### Computed surface energy, density of states near the Fermi level and mean nearest-neighbour distance for films that contain silicon

Calculated values of the surface energy, density of states near the Fermi level and mean nearest-neighbour distance for 11 films that contain silicon are summarized below. The calculations used r2SCAN as implemented in the unnamed plane-wave code.

```
crystal             crystal structure    film  surface energy (J/m²)  DOS within 0.2 eV of the Fermi level (states/eV per atom)  mean nearest-neighbour distance (Å)
TiSi(100)                        Pnma   9.8 Å                    2.5                                                       0.49                                2.451
LaAlSi2(11-20)                  P-3m1   4.2 Å                    1.0                                                       0.46                                2.588
Co2NiSi6(11-20)                 P-3m1   5.7 Å                    1.9                                                       0.49                                2.279
Zr3Ti3SiGe2(10-10)              P-62m  18.2 Å                    2.3                                                       0.73                                2.665
Pd2SiGe(010)                   Pmc2_1  18.8 Å                    1.6                                                       0.36                                2.449
VMo4Si2Ge(101)                 I4/mcm  10.8 Å                    2.2                                                       0.75                                2.526
PdPtSiGe(010)                  Pmc2_1  18.3 Å                    1.6                                                       0.32                                2.445
ScNbSi2(010)                   Pmc2_1  10.4 Å                    2.0                                                       0.65                                2.523
CoNi2Si6(100)                    Immm   7.6 Å                    1.6                                                       0.26                                2.302
NiSi(001)                        Pnma   8.5 Å                    2.1                                                       0.49                                2.259
Pt2Si(10-10)                    P-62m  16.9 Å                    1.6                                                       0.22                                2.409
```

- The density of states near the Fermi level ranges from 0.22 states/eV per atom for Pt2Si(10-10) to 0.75 states/eV per atom for VMo4Si2Ge(101).
- In general, the density of states near the Fermi level is higher where the surface energy is higher, with some exceptions.
- Compared with LaAlSi2(11-20), CoNi2Si6(100) has a higher surface energy (1.6 J/m² versus 1.0 J/m²) but a density of states near the Fermi level that is lower (0.26 states/eV per atom versus 0.46 states/eV per atom), contrary to the general tendency.